## Point defects in crystals that contain oxygen: maximum gap near the Fermi level and maximum atomic spin moment

For 12 point defects in crystals that contain oxygen, the maximum gap near the Fermi level and maximum atomic spin moment were calculated with BEEF-vdW using VASP, and the results are given below. All structures used here had first been relaxed with r2SCAN.

\begin{tabular}{lrrrr}
\hline
crystal & crystal structure & defect & max. gap near the Fermi level (eV) & max. spin moment of an atom (μB) \\
\hline
Ta2VO6 & P4\_2/mnm & Bi-doped, cell of 36 atoms & 0.4 & 2.18 \\
Ba2CuO2F & R-3m & Mg-doped, cell of 42 atoms & 1.5 & 0.05 \\
BaCu2O2 & I4\_1/amd & P-doped, cell of 30 atoms & 1.1 & 0.20 \\
SrTiO3 & cubic perovskite & C-doped, cell of 40 atoms & 0.2 & 0.69 \\
LaNbO4 & C2/c & Sr-doped, cell of 24 atoms & 4.2 & 0.07 \\
Cd2SnO4 & Pbam & Al-doped, cell of 28 atoms & 0.8 & 0.15 \\
In2Si2O7 & C2/m & As-doped, cell of 44 atoms & 0.8 & 0.35 \\
InGaZnO4 & R3m & Sr-doped, cell of 28 atoms & 1.6 & 0.07 \\
SrHfO3 & I4/mcm & Na-doped, cell of 30 atoms & 4.2 & 0.08 \\
AlCuO2 & P6\_3/mmc & Cd-doped, cell of 32 atoms & 1.1 & 0.17 \\
BaZrO3 & cubic perovskite & P-doped, cell of 40 atoms & 1.4 & 0.32 \\
Ba2ZrO4 & I4/mmm & Cs-doped, cell of 35 atoms & 3.2 & 0.14 \\
\hline
\end{tabular}

The maximum atomic spin moment of Bi-doped Ta2VO6, 2.18 μB, is the largest value in the table, and that of Mg-doped Ba2CuO2F, 0.05 μB, is the smallest. The maximum gap near the Fermi level and the maximum atomic spin moment tend to move in opposite directions: a larger maximum gap near the Fermi level usually goes with a smaller maximum atomic spin moment. Compared with Mg-doped Ba2CuO2F, Na-doped SrHfO3 has a larger maximum gap near the Fermi level (4.2 eV against 1.5 eV) but a larger maximum atomic spin moment (0.08 μB against 0.05 μB), which runs against the trend.